Listed below are 10 crystals that contain aluminium with their density and volume per atom, as calculated with PET-OMat-S in UPET. The mean atomic mass listed for each crystal followed from its formula and was not computed.

```
crystal	structure	density (g/cm³)	mean atomic mass (u)	volume per atom (Å³)
Al2GaP3	P3m1	2.9	36.1	20.88
Al2GaInP4	P-4m2	3.4	45.3	22.14
Li2AlGaO4	Pmn2_1	3.4	21.8	10.64
Al5As2N3	I-4m2	3.7	32.7	14.73
Sc3AlN4	P4/mmm	4.1	27.2	10.90
AlGa3SbAsP2	Pm	4.4	61.8	23.59
Al2Ga2BiAs3	Pm	5.0	78.4	26.05
Mn2Al4NiHg	Pmmm	6.9	59.6	14.33
AlNi2Ge	Heusler	7.4	54.2	12.24
AlCoAg2	Heusler	8.3	75.4	15.15
```

No crystal in the table exceeded Al2Ga2BiAs3 in volume per atom, which came to 26.05 Å³, and none fell below Li2AlGaO4, at 10.64 Å³. Crystals with a larger volume per atom tended to have a higher mean atomic mass as well. An exception was Al2GaP3: its volume per atom of 20.88 Å³ was larger than the 14.33 Å³ of Mn2Al4NiHg, yet its mean atomic mass, 36.1 u, was lower than that of Mn2Al4NiHg, 59.6 u. Another exception was found for Al2GaInP4 and AlCoAg2. Although Al2GaInP4 had the larger volume per atom, at 22.14 Å³ compared with 15.15 Å³ for AlCoAg2, its mean atomic mass (45.3 u) was lower than that of AlCoAg2 (75.4 u). Divided into the 3 crystals that contain phosphorus and the remaining ones, the table gave mean values of volume per atom of 22.20 Å³ and 14.86 Å³.